This memo covers 13 crystals of space group Imm2 that contain nitrogen. For each, lattice parameter a, density and density of states near the Fermi level were calculated with PBE, using VASP 6.6.1.

| crystal | a (Å) | density (g/cm³) | DOS within 0.2 eV of the Fermi level (states/eV per atom) |
|---|---|---|---|
| GaIn2As2N | 3.92 | 5.7 | 0.109 |
| Zr2HfTiN4 | 3.13 | 8.4 | 0.292 |
| AlGa2Sb2N | 3.31 | 5.3 | 0.313 |
| ZrHfNb2MoN5 | 3.13 | 9.3 | 0.369 |
| Hf2MoCN2 | 3.18 | 11.9 | 0.387 |
| ZrTiNbN3 | 3.12 | 7.0 | 0.406 |
| GaIn2Sb2N | 3.35 | 6.2 | 0.415 |
| Hf2Ti2WN5 | 3.08 | 11.1 | 0.474 |
| TiVW2N2 | 4.22 | 11.7 | 0.490 |
| TiNbWN3 | 3.02 | 9.9 | 0.499 |
| TiNbMoN3 | 3.02 | 7.6 | 0.504 |
| ZrTi2TaVN5 | 3.07 | 7.9 | 0.531 |
| TiNbVN3 | 3.00 | 6.6 | 0.552 |

The trend is negative. Crystals whose lattice parameter a is larger usually show a lower density of states near the Fermi level. TiVW2N2 and Zr2HfTiN4 go against this. TiVW2N2 has the larger lattice parameter a (4.22 Å against 3.13 Å), yet its density of states near the Fermi level is higher: 0.490 states/eV per atom against 0.292 states/eV per atom.

Volumes from PBE usually come out slightly above measured values, and densities slightly below.